**Table of outward shift of the neighbours and maximum gap near the Fermi level for iodine vacancies**

I ran PBE+D3(BJ) calculations in VASP for 6 iodine vacancies, and the table gives their outward shift of the neighbours and maximum gap near the Fermi level.

```
crystal    crystal structure                                                               defect  mean outward shift of neighbours (Å)  max. gap near the Fermi level (eV)
InAgI4                  P2/m                  I vacancy (next to 1 Ag and 2 In), cell of 23 atoms                                 0.271                                 1.2
LiAgAu2I8                P-1                  I vacancy (next to 1 Au and 2 Li), cell of 23 atoms                                 0.239                                 1.7
HfAsI                   P3m1  I vacancy, −1% biaxial strain in the (0001) plane, cell of 26 atoms                                 0.058                                 0.6
SbSeI                   Pnma                                          I vacancy, cell of 23 atoms                                −0.140                                 0.8
PI3                      R-3                                          I vacancy, cell of 31 atoms                                −0.294                                 0.7
BiI                     C2/m                            I vacancy (site 2 of 2), cell of 23 atoms                                −0.326                                 0.2
```

The outward shift of the neighbours and the maximum gap near the Fermi level tend to move together in this set: crystals with a larger outward shift of the neighbours usually have a larger maximum gap near the Fermi level. The tendency does not hold for the I vacancy in InAgI4 and the I vacancy in LiAgAu2I8. With 0.271 Å against 0.239 Å, the I vacancy in InAgI4 has the larger outward shift of the neighbours, but its maximum gap near the Fermi level, 1.2 eV, is smaller than that of the I vacancy in LiAgAu2I8, 1.7 eV. Of the crystals in the table, the I vacancy in InAgI4 has the largest outward shift of the neighbours, at 0.271 Å, and the I vacancy in BiI has the smallest outward shift of the neighbours, at −0.326 Å.